The following table covers 12 crystals that contain silicon. Their band gap and width of the top valence band are not measured values but results of PBE calculations that I carried out with the unnamed plane-wave code.

| crystal | structure | band gap (eV) | top valence band width (eV) |
|---|---|---|---|
| Mg2Si | Fm-3m | 0.2 | 2.63 |
| SiO2 | P3_121 | 5.7 | 0.57 |
| ZnSiP2 | chalcopyrite | 1.4 | 1.19 |
| Si3N4 | P6_3/m | 4.2 | 1.31 |
| SiO2 | P6_222 | 5.5 | 0.64 |
| SiO2 | rutile | 5.0 | 2.56 |
| CaAlSiH | P3m1 | 0.4 | 2.06 |
| SiS2 | I-42d | 3.3 | 0.58 |
| CdSiP2 | chalcopyrite | 1.4 | 0.81 |
| SiC | zinc blende | 1.4 | 4.63 |
| SiC | Pnma | 2.5 | 2.11 |
| SiO2 | P3_221 | 5.7 | 0.57 |

Although the width of the top valence band is almost equal for SiO2 (P3_121) (0.57 eV) and SiS2 (0.58 eV), the band gap is 5.7 eV for SiO2 (P3_121) and 3.3 eV for SiS2. Crystals with a larger width of the top valence band mostly have a smaller band gap. SiO2 (rutile) does not fit this tendency: its width of the top valence band is larger than that of CdSiP2 (2.56 eV against 0.81 eV), yet its band gap is larger (5.0 eV against 1.4 eV).